r2SCAN calculations in the unnamed code give the maximum zone-centre phonon frequency without LO shift and c-axis lattice thermal conductivity at 300 K of the 9 crystals of space group P3m1 listed here.

| crystal | max. phonon at Γ, no LO shift (cm⁻¹) | c-axis lattice thermal conductivity at 300 K (W/(m K)) |
|---|---|---|
| Ga2BSbAs2 | 605.27 | 32 |
| GaAlAs2 | 359.91 | 25 |
| AlGaIn4P6 | 440.43 | 24 |
| MgZn3SeS3 | 381.82 | 10 |
| In6SbAs4P | 309.78 | 10 |
| ZnCd2S3 | 327.36 | 8 |
| Zn3CdSeS3 | 338.16 | 8 |
| Zn3Te2S | 301.42 | 8 |
| Cd3Te2S | 261.99 | 4 |

Of all entries, Ga2BSbAs2 has the highest maximum zone-centre phonon frequency without LO shift (605.27 cm⁻¹) and Cd3Te2S the lowest (261.99 cm⁻¹). As a rule, where the maximum zone-centre phonon frequency without LO shift is higher, the c-axis lattice thermal conductivity at 300 K is higher too. Exceptions exist. For Zn3CdSeS3, the maximum zone-centre phonon frequency without LO shift is 338.16 cm⁻¹ and the c-axis lattice thermal conductivity at 300 K 8 W/(m K), for In6SbAs4P they are 309.78 cm⁻¹ and 10 W/(m K), so the maximum zone-centre phonon frequency without LO shift of Zn3CdSeS3 is higher while its c-axis lattice thermal conductivity at 300 K is lower. Averaged over the 3 crystals that contain gallium, the maximum zone-centre phonon frequency without LO shift is 468.54 cm⁻¹, against 320.09 cm⁻¹ for the others.

Not all of these crystals need be makeable, and calculations of this kind cannot tell. Some exist only on paper.